# The mean nearest-neighbour distance and surface energy of films with (110) faces

Set out below are the mean nearest-neighbour distance and surface energy of 9 films with (110) faces. Every value was calculated with SevenNet 0.13.0, using SevenNet-l3i5.

\begin{tabular}{lrrrr}
\hline
crystal & crystal structure & film & mean nearest-neighbour distance (Å) & surface energy (J/m²) \\
\hline
NbC(110) & rock salt & 6.3 Å & 2.15 & 2.532 \\
BeTe(110) & zinc blende & 6.0 Å & 2.38 & 0.342 \\
InSb(110) & zinc blende & 4.6 Å & 2.84 & 0.264 \\
BeNi(110) & CsCl type & 5.5 Å & 2.25 & 2.218 \\
CaSO4(110) & F-43m & 12.0 Å & 1.61 & 0.203 \\
CoCuRu2(110) & Pmmm & 4.2 Å & 2.49 & 1.669 \\
NbAlRu2(110) & Heusler & 6.6 Å & 2.60 & 2.277 \\
NbWGe4(110) & C2/m & 12.4 Å & 2.64 & 1.038 \\
InAs(110) & zinc blende & 15.3 Å & 2.67 & 0.421 \\
\hline
\end{tabular}

At 2.532 J/m², the surface energy of NbC(110) is the highest in the table, whereas that of CaSO4(110), at 0.203 J/m², is the lowest. Knowing the surface energy of a crystal in this set would tell one little about its mean nearest-neighbour distance.